The 11 crystals that contain copper in this table are compared by volume per atom and density. The calculations used PET-OMat-S+D3(BJ) and were run in UPET.

| crystal | volume per atom (Å³) | density (g/cm³) |
|---|---|---|
| CdCu2SiTe4 (I-4) | 27.4 | 5.885 |
| CuBr (P4/nmm) | 20.5 | 5.809 |
| ZnCdCu4Si2Se8 (Pm) | 21.5 | 5.413 |
| CsCu2Cl3 (Cmcm) | 25.3 | 4.015 |
| GaCuBr4 (P2/m) | 24.6 | 5.104 |
| Cu2HgI4 (P-42m) | 32.0 | 6.198 |
| ScCd2CuS4 (I-42m) | 22.7 | 4.228 |
| ScZnCuSe3 (Cm) | 23.4 | 4.863 |
| TiCu2PbSe4 (I-4) | 24.5 | 5.903 |
| Cu2WSe2S2 (Fmm2) | 21.4 | 5.912 |
| In2CuAsTe2 (I-4m2) | 29.4 | 5.870 |

Of the crystals listed, Cu2HgI4 has the highest density, 6.198 g/cm³, and CsCu2Cl3 has the lowest, 4.015 g/cm³. Here the volume per atom and the density do not vary together in any recognizable way. In formula form: density in g/cm³ = 1.6605 × (mean atomic mass in u) / (volume per atom in Å³).